The table below gives the calculated formation energy, density of states near the Fermi level and mean nearest-neighbour distance of 13 crystals of space group P-6m2, obtained with PBEsol in CP2K.

| crystal | formation energy (eV/atom) | DOS within 0.2 eV of the Fermi level (states/eV per atom) | mean nearest-neighbour distance (Å) |
|---|---|---|---|
| Ni2BrN | 0.393 | 1.0 | 2.2071 |
| AgAu2Sn | 0.020 | 0.4 | 2.7378 |
| Ru3Si2 | -0.105 | 1.0 | 2.4206 |
| TaCu2BrN2 | -0.244 | 0.7 | 2.1375 |
| SrAlGe | -0.470 | 0.4 | 2.8141 |
| TaNbIr6 | -0.660 | 0.4 | 2.7217 |
| Ba2Sn2Te3Se3 | -0.786 | 0.4 | 3.0329 |
| TiMoN2 | -1.206 | 0.6 | 2.1299 |
| Ba2Ti2Te3Se3 | -1.297 | 0.4 | 2.8429 |
| Ba2Hf2Te3Se3 | -1.387 | 0.3 | 2.9391 |
| TaNbN2 | -1.389 | 0.2 | 2.1913 |
| Ba2Zr2Te3Se3 | -1.400 | 0.3 | 2.9601 |
| ZrHfN2 | -2.042 | 0.3 | 2.2602 |

On the whole, the formation energy is higher where the density of states near the Fermi level is higher. Not every pair fits. TiMoN2 has a density of states near the Fermi level of 0.6 states/eV per atom and AgAu2Sn one of 0.4 states/eV per atom, yet the formation energy of TiMoN2 (-1.206 eV/atom) is lower than that of AgAu2Sn (0.020 eV/atom). Down the group the formation energy goes up and down: Ba2Ti2Te3Se3 -1.297 eV/atom, Ba2Zr2Te3Se3 -1.400 eV/atom, Ba2Hf2Te3Se3 -1.387 eV/atom.